Computed band gap and elastic constant C13 for crystals that contain silicon

Here are 9 crystals that contain silicon, each with its band gap and elastic constant C13. The numbers come from calculations with optB88-vdW, run in CP2K.

| crystal | band gap (eV) | C13 (GPa) |
|---|---|---|
| SrSiN2 (P4/nmm) | 0.00 | 60 |
| ZrSiS (P4/nmm) | 0.00 | 78 |
| HgSiBiN (P3m1) | 0.00 | 25 |
| SiS2 (CdI2 type) | 1.39 | 11 |
| SiO2 (CdI2 type) | 5.84 | 17 |
| AuSi (NiAs type) | 0.00 | 72 |
| SiSeS (P3m1) | 0.71 | 11 |
| SiC (R-3m) | 0.89 | 37 |
| ZrSiTe (P4/nmm) | 0.00 | 27 |

There is a clear tendency here. The elastic constant C13 is usually lower when the band gap is larger. Compare SiC with HgSiBiN. The band gap is 0.89 eV for SiC and 0.00 eV for HgSiBiN. The elastic constant C13 is 37 GPa for SiC and 25 GPa for HgSiBiN. So SiC has the larger band gap but the higher elastic constant C13.